The transverse speed of sound, band gap and Poisson's ratio of crystals that contain strontium

Calculated values of the transverse speed of sound, band gap and Poisson's ratio are given below for 7 crystals that contain strontium. They were obtained with PBEsol, using GPAW 26.7.0.

| crystal | transverse speed of sound (km/s) | band gap (eV) | Poisson's ratio |
|---|---|---|---|
| Sr3ZnO4 (Pm-3m) | 3.365 | 0.00 | 0.253 |
| SrLi3 (Fm-3m) | 0.982 | 0.00 | 0.446 |
| SrSi2 (P4_132) | 2.958 | 0.00 | 0.291 |
| SrCaMg4Sb4 (C2/m) | 2.575 | 0.81 | 0.233 |
| Sr2SeS (P4/mmm) | 2.747 | 2.17 | 0.236 |
| Sr2ZrTiO6 (P4/m) | 4.391 | 2.37 | 0.243 |
| SrCaW2O8 (I-4) | 2.276 | 4.25 | 0.313 |

A mean band gap of 2.21 eV is obtained for the 3 crystals that contain oxygen, as compared with 0.74 eV for the others. For these crystals, knowledge of the Poisson's ratio gives no clear indication of the band gap.

A band gap calculated with PBEsol is usually smaller than the measured one. Some of these crystals exist only on paper, and calculations of this kind do not show which of them can be made.